### Calculated longitudinal speed of sound and density of crystals of space group C2/m

The table below lists the longitudinal speed of sound and density of 18 crystals of space group C2/m. All values were calculated with PBEsol in the unnamed code.

```
crystal        longitudinal speed of sound (km/s)  density (g/cm³)
Ta4NbMo                                       4.5            14.67
Lu2Sn2O7                                      4.9             6.84
Hf2Nb4C3                                      5.9             9.78
Ba2Na4SrCaBi4                                 3.0             5.59
Ba2SrCaAg4Bi4                                 3.1             7.85
GeSn2Te4                                      2.9             6.46
Ti3Pb2O8                                      4.8             6.48
Li3InCo2O6                                    6.1             5.43
Ti2NiS4                                       6.6             4.39
CdPb5S6                                       3.6             7.51
Ba2SrSi6                                      5.2             4.09
RuOs3P8                                       7.0             8.78
RbK5F6                                        4.4             2.84
NbCo4Mo                                       6.2             9.70
Al5Ni                                         6.8             3.67
LuYO3                                         5.3             8.04
CaAu2Sn2                                      3.2             9.31
Al2PtRh                                       5.2            10.26
```

There is no discernible relation between the longitudinal speed of sound and the density in these data.